### Computed band gaps of selected crystals of three elements

This table collects calculated band gaps for 7 crystals of three elements. The calculations were carried out in PySCF with B3LYP. All structures had first been relaxed with PBEsol, and these relaxed structures were then used for the calculations. It should be said that the mean atomic mass is taken from the formula and is not an output of the calculations.

| crystal | structure | mean atomic mass (u) | band gap (eV) |
|---|---|---|---|
| LaYO3 | P3m1 | 55.16 | 5.9 |
| LaScO3 | P3m1 | 46.37 | 5.5 |
| Cs3I2Br | I4/mmm | 122.07 | 5.3 |
| Ba3GeS4 | Pm-3m | 76.61 | 2.2 |
| BaHfS3 | cubic perovskite | 82.40 | 1.9 |
| Cd2HgTe3 | P3m1 | 134.70 | 1.2 |
| AlCuTe2 | P3m1 | 86.43 | 0.3 |

On the whole, crystals with a higher mean atomic mass have a smaller band gap, although the pattern is not perfect. One exception concerns Cs3I2Br and BaHfS3. The mean atomic mass is higher for Cs3I2Br (122.07 u) than for BaHfS3 (82.40 u), while the band gap of Cs3I2Br, at 5.3 eV, is larger than that of BaHfS3, at 1.9 eV. LaYO3 comes out with the largest band gap in the table, 5.9 eV, whilst AlCuTe2 has the smallest band gap, 0.3 eV.